The band gap and effective hole mass of 9 crystals of three elements appear in the table that follows. They come from calculations with r2SCAN, carried out in VASP.

```
crystal      structure  band gap (eV)  hole mass (mₑ)
ZrSiC2              Pm          0.496           0.559
NbRhGe    half-Heusler          0.888           0.427
Si5SnC6             C2          1.738           0.516
Zr3TiO8         P4/mmm          1.803           0.639
SrCa2As2         P-3m1          1.897           0.608
LuTaO4            Cmmm          3.162           2.181
NaTaO3           Fd-3m          3.218           1.300
ScTaO4              Pc          3.458           3.170
Y2Ge2O7           C2/m          4.695           2.737
```

Of all the crystals listed, Y2Ge2O7 has the largest band gap (4.695 eV) and ZrSiC2 the smallest (0.496 eV). Crystals with a larger effective hole mass tend, on the whole, to have a larger band gap as well. Compare ZrSiC2 with NbRhGe: ZrSiC2 has the larger effective hole mass, 0.559 mₑ as against 0.427 mₑ, and yet its band gap (0.496 eV) is smaller than that of NbRhGe (0.888 eV). Taking the 5 crystals that contain oxygen on their own, we find a mean band gap of 3.267 eV. For the remainder the mean is 1.255 eV.